**Computed values for point defects in crystals that contain tellurium: change in volume per atom and distance to the site's neighbours**

Calculations with PET-OMat-S+D3(BJ) in UPET gave the change in volume per atom and distance to the site's neighbours of 9 point defects in crystals that contain tellurium. The table below shows the results.

| crystal | crystal structure | defect | change in volume (%) | mean distance to neighbours (Å) |
|---|---|---|---|---|
| Zn5Te2Se2S | Imm2 | 10% Ga | 1.64 | 2.4887 |
| W4TeS7 | P3m1 | Sc-doped, cell of 36 atoms | 1.02 | 2.5053 |
| InCuTeS | I2_12_12_1 | 12.5% Sn | 0.58 | 2.7540 |
| Mo2TeSe2S | P3m1 | I-doped, +1.5% biaxial strain in the (0001) plane, cell of 24 atoms | 0.22 | 2.7354 |
| GaIn3Te2Se2 | P3m1 | 8.33% Hg | −0.43 | 2.7850 |
| BiSb3Te4Se2 | R3m | 11.1% Sn | −0.55 | 3.0614 |
| ZnCdTe2 | R3m | Cu-doped, −3% biaxial strain in the (0001) plane, cell of 28 atoms | −0.61 | 2.5502 |
| MoTe4Br | P-1 | Cl-doped, cell of 24 atoms | −0.67 | 2.6746 |
| CsAuTe | Pmma | As-doped, −2.4% biaxial strain in the (001) plane, cell of 24 atoms | −0.81 | 2.4541 |

Of the crystals in the table, BiSb3Te4Se2 with 11.1% Sn has the largest distance to the site's neighbours, at 3.0614 Å. As-doped CsAuTe has the smallest, at 2.4541 Å. In this table, the change in volume per atom and the distance to the site's neighbours show no clear relation. The mean distance to the site's neighbours is 2.7676 Å for the 4 crystals that contain selenium. It is 2.5876 Å for the rest.